Below are the electron affinity and ionisation energy of 11 films that contain arsenic. They were calculated with GPAW, using PBEsol+D3. The geometries had been relaxed with a different method, PBEsol, prior to these calculations.

\begin{tabular}{lrrrr}
\hline
crystal & crystal structure & film & electron affinity (eV) & ionisation energy (eV) \\
\hline
AlGaInAs3(100) & Imm2 & 6.2 Å & 4.886 & 5.009 \\
BAs(110) & zinc blende & 8.5 Å & 4.643 & 5.090 \\
MgGeAs2(010) & Pna2\_1 & 8.4 Å & 4.187 & 5.243 \\
In2BAs3(11-20) & P3m1 & 6.0 Å & 4.147 & 4.490 \\
AlGaAsP(010) & Pmc2\_1 & 6.8 Å & 4.036 & 5.184 \\
AlAs(10-10) & – & 14 Å, As at the surface & 3.961 & 5.365 \\
Al4As3N(10-10) & – & 14 Å, N at the surface & 3.917 & 4.826 \\
Al4SbAs3(10-10) & – & 14 Å, Sb at the surface & 3.849 & 4.500 \\
In2SbAs(11-20) & R3m & 8.9 Å & 3.846 & 4.653 \\
Ga3AsP2(100) & Imm2 & 3.9 Å & 3.636 & 5.399 \\
Ga3SbAsP(11-20) & P3m1 & 4.1 Å & 3.581 & 5.113 \\
\hline
\end{tabular}

The electron affinity showed no clear dependence on ionisation energy across the table. At 5.399 eV, Ga3AsP2(100) showed the highest ionisation energy of the table. In2BAs3(11-20) showed the lowest ionisation energy, at 4.490 eV.